### Table of Poisson's ratio and lattice parameter a for crystals of space group I2_12_12_1

The table below lists the Poisson's ratio and lattice parameter a of 9 crystals of space group I2_12_12_1, all of which I calculated with PBEsol in VASP 6.6.1.

```
crystal   Poisson's ratio   a (Å)
Na2MgSeS            0.306  6.3151
InAgTeSe            0.367  6.2183
MgGeSbAs            0.315  6.1004
AlAgTeSe            0.355  6.0426
CdSiSbAs            0.300  6.0318
AlGaBiAs            0.269  6.0107
SiSn                0.252  5.9640
AlGaAsP             0.258  5.5640
SbNO                0.300  5.4097
```

- Where one crystal has a higher Poisson's ratio than another, its lattice parameter a is usually larger too.
- Compare AlAgTeSe and Na2MgSeS. Although the Poisson's ratio of AlAgTeSe (0.355) is higher than that of Na2MgSeS (0.306), the lattice parameter a of AlAgTeSe (6.0426 Å) is smaller than that of Na2MgSeS (6.3151 Å).
- Likewise, SbNO runs against the tendency when set beside SiSn: its Poisson's ratio is higher (0.300 against 0.252), while its lattice parameter a is smaller (5.4097 Å against 5.9640 Å).
- I compared the 3 crystals that contain selenium with the remainder. Their mean Poisson's ratio is 0.343, that of the others 0.282.